## Nitrogen vacancies: maximum gap near the Fermi level and outward shift of the neighbours

Logged here are 8 nitrogen vacancies with their maximum gap near the Fermi level and outward shift of the neighbours, computed at the PBEsol level using VASP.

```
crystal   crystal structure                                               defect  max. gap near the Fermi level (eV)  mean outward shift of neighbours (Å)
Sc3In2N5               R-3m           N vacancy (next to 6 Sc), cell of 29 atoms                                 0.6                                  0.10
Sc3AlN4                C2/m  N vacancy (next to 2 Al and 4 Sc), cell of 47 atoms                                 0.4                                  0.08
Sc3InN4              P4/mmm           N vacancy (next to 6 Sc), cell of 31 atoms                                 0.5                                  0.08
Y2ScInN4                R3m            N vacancy (next to 6 Y), cell of 31 atoms                                 0.5                                  0.06
HfBrN                     –                   N vacancy, sheet, cell of 23 atoms                                 1.4                                  0.04
ScAlN2                 P3m1  N vacancy (next to 3 Al and 1 Sc), cell of 35 atoms                                 1.4                                  0.04
ScInN2                 R-3m                          N vacancy, cell of 27 atoms                                 1.5                                  0.02
Al2InN3                P3m1            N vacancy (site 1 of 6), cell of 35 atoms                                 1.2                                  0.00
```

The maximum gap near the Fermi level is largest for the N vacancy in ScInN2 (1.5 eV) and smallest for the N vacancy in Sc3AlN4 (0.4 eV). Where the maximum gap near the Fermi level is larger, the outward shift of the neighbours is mostly smaller, though not in every case. The N vacancy in Sc3In2N5 goes against this: its maximum gap near the Fermi level is larger than that of the N vacancy in Sc3AlN4 (0.6 eV against 0.4 eV), yet its outward shift of the neighbours is larger (0.10 Å against 0.08 Å).